# Computed minimum optical phonon frequency and elastic constant C11 of selected crystals that contain gold

This section collects minimum optical phonon frequency and elastic constant C11 for 8 crystals that contain gold. All values are my own SevenNet-0 results from SevenNet 0.13.0.

| crystal | structure | min. optical phonon at Γ (cm⁻¹) | C11 (GPa) |
|---|---|---|---|
| Ni2AuSn | Heusler | 111.8 | 155 |
| MnAu2Sn | Heusler | 63.1 | 86 |
| InAu2Pd | I-4m2 | 60.9 | 143 |
| ScAuF4 | R-3m | 49.1 | 93 |
| BaIn2AuGe | I4mm | 32.2 | 47 |
| NaAuC2N2 | R-3 | 24.3 | 24 |
| CuAu5Sn6 | P-3m1 | 20.4 | 78 |
| Gd2GaAu2P | P-6m2 | -37.1 | 165 |

For these crystals, minimum optical phonon frequency and elastic constant C11 appear unrelated. Averaged over the 3 crystals that contain tin, the minimum optical phonon frequency is 65.1 cm⁻¹. For the rest it is 25.9 cm⁻¹. Ni2AuSn has the highest minimum optical phonon frequency in the table, at 111.8 cm⁻¹, and Gd2GaAu2P the lowest, at -37.1 cm⁻¹.

The phonon table uses negative numbers for imaginary frequencies. I read any such value as a sign that this form of the structure is not stable.